# Calculated surface energy, mean nearest-neighbour distance and electron affinity of films with (11-20) faces

The table below lists the surface energy, mean nearest-neighbour distance and electron affinity of 8 films with (11-20) faces, all calculated with r2SCAN in VASP 6.6.1.

```
crystal            crystal structure    film  surface energy (J/m²)  mean nearest-neighbour distance (Å)  electron affinity (eV)
SnPb2Te2Se(11-20)              P-3m1   4.4 Å                   0.20                               2.8875                   3.391
BaCd2P2(11-20)                 P-3m1   4.5 Å                   0.64                               2.6802                   2.693
Ga4CdSb4S(11-20)                 R3m   4.3 Å                   0.42                               2.5213                   3.726
AlInAs2(11-20)                  P3m1  10.4 Å                   0.58                               2.4879                   3.857
Zn2CdSe3(11-20)                 P3m1   8.2 Å                   0.35                               2.4418                   3.870
LaLuO3(11-20)                   P3m1   7.5 Å                   1.16                               2.1895                   1.044
Al2PN(11-20)                     R3m   5.2 Å                   0.89                               1.9610                   4.163
NbSiC2(11-20)                    R3m   6.4 Å                   1.80                               1.8863                   4.027
```

Crystals with a larger mean nearest-neighbour distance tend, on the whole, to have a lower surface energy. Compare BaCd2P2(11-20) with Zn2CdSe3(11-20): BaCd2P2(11-20) has the larger mean nearest-neighbour distance, 2.6802 Å as against 2.4418 Å, and yet its surface energy (0.64 J/m²) is higher than that of Zn2CdSe3(11-20) (0.35 J/m²). The highest surface energy in the table belongs to NbSiC2(11-20), at 1.80 J/m², and the lowest to SnPb2Te2Se(11-20), at 0.20 J/m². The 3 crystals that contain cadmium have a mean surface energy of 0.47 J/m², while the others average 0.93 J/m².